### Mean nearest-neighbour distance, density and formation energy in crystals that contain niobium

The table below lists the mean nearest-neighbour distance, density and formation energy of 11 crystals that contain niobium, all calculated with PBE in VASP 6.6.1.

```
crystal,mean nearest-neighbour distance (Å),density (g/cm³),formation energy (eV/atom)
Ta5Nb3C8 (R3m),2.2351,11.811,-0.64
Hf5Nb3N8 (P2/m),2.2148,11.706,-1.50
TaNbAsN (Pc),2.1721,9.089,-0.56
Zr2NbN3 (Cmmm),2.2399,7.512,-1.50
TaNb2VSi4 (Pmm2),2.6056,7.148,-0.32
Ba2NbBiO6 (P4/mmm),2.2705,6.868,-2.34
Nb2CdSe6 (P4_2/mnm),2.5473,5.458,-0.48
NbAsSe4 (Cmmm),2.5933,5.322,-0.25
ZrNbGe2O6 (P4/mmm),2.1743,5.221,-1.91
KNaNb2O6 (R3),2.0332,3.942,-2.54
ZrNbGe2S8 (Immm),2.4207,3.824,-0.58
```

In general, the mean nearest-neighbour distance is larger where the formation energy is higher, with some exceptions. A case that does not fit is that of TaNbAsN and Ba2NbBiO6. The formation energy is −0.56 eV/atom for TaNbAsN and −2.34 eV/atom for Ba2NbBiO6, and the mean nearest-neighbour distance is 2.1721 Å and 2.2705 Å, so the crystal with the higher formation energy here has the smaller mean nearest-neighbour distance. Among the crystals in the table, TaNb2VSi4 has the largest mean nearest-neighbour distance, at 2.6056 Å, and KNaNb2O6 the smallest, at 2.0332 Å. These calculations say nothing about whether every crystal listed can actually be made, and some exist only on paper.